The table below covers 10 sheets that contain tellurium. Its columns give the layer spacing and band gap. None of these values was measured. They come from LDA calculations in GPAW.

| crystal | form | layer spacing (Å) | band gap (eV) |
|---|---|---|---|
| Bi2Te3 | 2 layers | 9.98 | 0.45 |
| Bi2Te2Se | turned 180°, Te over Bi | 9.97 | 0.45 |
| Bi2TeSe2 | 3 layers | 9.48 | 0.52 |
| GaInTe2 | parallel, Te over a hollow | 8.40 | 0.78 |
| MoTe2 | parallel, Te over a hollow | 6.89 | 0.95 |
| WTeS | turned 180°, S over a hollow | 6.64 | 0.25 |
| MoTeSe | 3 layers | 6.63 | 0.42 |
| TaTeS | 3 layers | 6.39 | 0.00 |
| B2TeC | parallel, B over Te | 6.14 | 0.00 |
| CoTe2 | parallel, Te over Te | 5.85 | 0.00 |

In most cases a larger layer spacing goes with a larger band gap. Take Bi2Te3 and MoTe2. The layer spacing of Bi2Te3 is larger, 9.98 Å against 6.89 Å. But its band gap is smaller, 0.45 eV against 0.95 eV. Bi2Te2Se and GaInTe2 are another exception. Bi2Te2Se has the larger layer spacing (9.97 Å against 8.40 Å). Yet its band gap is smaller: 0.45 eV against 0.78 eV.